Calculated outward shift of the neighbours, defect formation energy and maximum gap near the Fermi level of point defects in crystals that contain strontium

Here we look at 11 point defects in crystals that contain strontium. Their outward shift of the neighbours, defect formation energy and maximum gap near the Fermi level, given in the table, come from calculations with PBEsol carried out in Quantum ESPRESSO 7.5.

| crystal | crystal structure | defect | mean outward shift of neighbours (Å) | defect formation energy (eV) | max. gap near the Fermi level (eV) |
|---|---|---|---|---|---|
| CsSr2AsCl2 | P-6m2 | Sr-on-Cs antisite, cell of 24 atoms | −0.36 | 1.2 | 0.3 |
| SrTi2PbO6 | Amm2 | O vacancy (site 2 of 4), cell of 29 atoms | 0.12 | 4.8 | 1.5 |
| Sr2SnS4 | Ama2 | Sr vacancy (7-fold site), cell of 27 atoms | 0.02 | 6.1 | 1.5 |
| BaSrTi2O6 | P4mm | Ti vacancy (site 1 of 2), cell of 29 atoms | 0.11 | 14.9 | 1.7 |
| Ba3Sr5Ti8O24 | P4/mmm | Sr vacancy (site 4 of 4), cell of 39 atoms | 0.08 | 8.9 | 1.9 |
| SrTiO3 | cubic perovskite | O vacancy, cell of 34 atoms | 0.15 | 5.2 | 2.2 |
| SrMgSe2 | R-3m | Mg vacancy, −1.5% biaxial strain in the (0001) plane, cell of 27 atoms | 0.13 | 5.0 | 2.3 |
| Sr2HfSnO6 | I4/m | O vacancy (4-fold site), cell of 29 atoms | −0.10 | 4.6 | 2.6 |
| SrSiO3 | cubic perovskite | Sr vacancy, cell of 39 atoms | 0.02 | 8.3 | 3.0 |
| SrLaGaO4 | I4mm | Sr-on-La antisite, cell of 35 atoms | 0.08 | 3.4 | 3.6 |
| Sr2TaAlO6 | Fm-3m | Sr vacancy, cell of 39 atoms | 0.07 | 8.6 | 3.8 |

The defect formation energy ranges from 1.2 eV for the Sr-on-Cs antisite in CsSr2AsCl2 up to 14.9 eV for the Ti vacancy in BaSrTi2O6. The outward shift of the neighbours does not follow the defect formation energy in any obvious way here. For the 8 crystals that contain oxygen, the defect formation energy averages 7.3 eV, whereas the remaining crystals have a mean of 4.1 eV.

The defects are neutral, and their energies refer to atoms exchanged with the pure elements.